## Results for crystals that contain cobalt: mean nearest-neighbour distance and net spin moment per atom

The table lists the mean nearest-neighbour distance and net spin moment per atom of 17 crystals that contain cobalt, calculated with r2SCAN in the unnamed code. The mean atomic mass is not a calculated result but follows from the formula.

| crystal | structure | mean atomic mass (u) | mean nearest-neighbour distance (Å) | net moment per atom (μB) |
|---|---|---|---|---|
| CoSO4 | Cmcm | 25.83 | 1.57 | 0.5 |
| CaCo2Si4O12 | C2 | 24.33 | 1.69 | 0.4 |
| TiCoF6 | Fm-3m | 27.60 | 1.89 | 0.4 |
| FeCoB2 | Pmn2_1 | 34.10 | 1.96 | 0.3 |
| ZrCoF6 | Fm-3m | 33.02 | 2.01 | 0.4 |
| Co2B | antifluorite | 42.89 | 2.09 | 0.7 |
| AlCo2Si | P2_1 | 43.23 | 2.30 | 0.3 |
| Co3Cu5 | P-6m2 | 61.82 | 2.34 | 0.7 |
| VCo2Si | Heusler | 49.22 | 2.44 | 0.8 |
| Al2CoNi | P4/mmm | 42.90 | 2.46 | 0.3 |
| FeCo5 | P-62m | 58.42 | 2.47 | 1.9 |
| Fe2Co3Ni3 | Pmmm | 58.07 | 2.47 | 1.6 |
| CoPd | C2/m | 82.68 | 2.52 | 1.2 |
| CoNiSn2 | Pmma | 88.76 | 2.54 | 0.3 |
| Co3PtRh2 | Cm | 96.28 | 2.54 | 1.4 |
| Fe2CoPd2 | I4mm | 76.69 | 2.54 | 1.8 |
| Cs2CoNiCl6 | P-3m1 | 59.61 | 2.66 | 0.5 |

Where the mean nearest-neighbour distance is larger, the mean atomic mass is usually higher too. The tendency fails for Fe2Co3Ni3 and Co3Cu5. Although Fe2Co3Ni3 has the larger mean nearest-neighbour distance, 2.47 Å against 2.34 Å, its mean atomic mass of 58.07 u is lower than the 61.82 u of Co3Cu5. Cs2CoNiCl6 is a further exception. Its mean nearest-neighbour distance is larger than that of CoPd (2.66 Å against 2.52 Å), yet its mean atomic mass is lower than that of CoPd (59.61 u against 82.68 u). Of all entries, Cs2CoNiCl6 reaches the largest mean nearest-neighbour distance (2.66 Å) and CoSO4 the smallest (1.57 Å).